## Calculated longitudinal speed of sound and volume per atom for crystals that contain titanium

Calculations with SevenNet-0 in SevenNet 0.13.0 gave the longitudinal speed of sound and volume per atom of 15 crystals that contain titanium shown in the table.

| crystal | longitudinal speed of sound (km/s) | volume per atom (Å³) |
|---|---|---|
| ScTiBi2O6 (R3) | 4.4 | 13.4 |
| La2TiPbO6 (R-3) | 4.6 | 15.4 |
| Ti4SN4O (Cm) | 4.9 | 17.2 |
| Ti2Pd2SiGe (Pmn2_1) | 5.1 | 15.4 |
| TiNbFe4 (F-43m) | 5.2 | 13.0 |
| Ti2AlCu (P3m1) | 5.2 | 15.8 |
| Sr2TiBiO6 (P4/mmm) | 6.0 | 14.5 |
| Ti2TaSi2 (P4/mbm) | 6.0 | 15.4 |
| TiWN (P3m1) | 6.1 | 11.9 |
| Na3Ti2CoO6 (C2/m) | 6.3 | 10.8 |
| TiNbSi4 (P2_1/m) | 6.6 | 14.8 |
| HfTi2MoN4 (P4mm) | 6.6 | 10.3 |
| Hf2TiSi3C6 (P31m) | 6.7 | 12.4 |
| Zr3TiNb2N6 (C2/m) | 7.6 | 11.5 |
| LaTiAl2O6 (P4/mmm) | 7.9 | 10.2 |

Longitudinal speed of sound ranges from 4.4 km/s for ScTiBi2O6 to 7.9 km/s for LaTiAl2O6. Crystals with a higher longitudinal speed of sound tend to have a smaller volume per atom. One exception: longitudinal speed of sound is 5.2 km/s for Ti2AlCu and 4.4 km/s for ScTiBi2O6, while volume per atom is 15.8 Å³ for Ti2AlCu and 13.4 Å³ for ScTiBi2O6, so the volume per atom of Ti2AlCu is larger despite its higher longitudinal speed of sound. Likewise, TiNbSi4 (longitudinal speed of sound 6.6 km/s, volume per atom 14.8 Å³) and TiNbFe4 (longitudinal speed of sound 5.2 km/s, volume per atom 13.0 Å³) do not follow the tendency: TiNbSi4 has the higher longitudinal speed of sound, but its volume per atom is larger. Longitudinal speed of sound is almost equal for Ti2TaSi2 (6.0 km/s) and TiWN (6.1 km/s), whereas volume per atom is 15.4 Å³ and 11.9 Å³ respectively.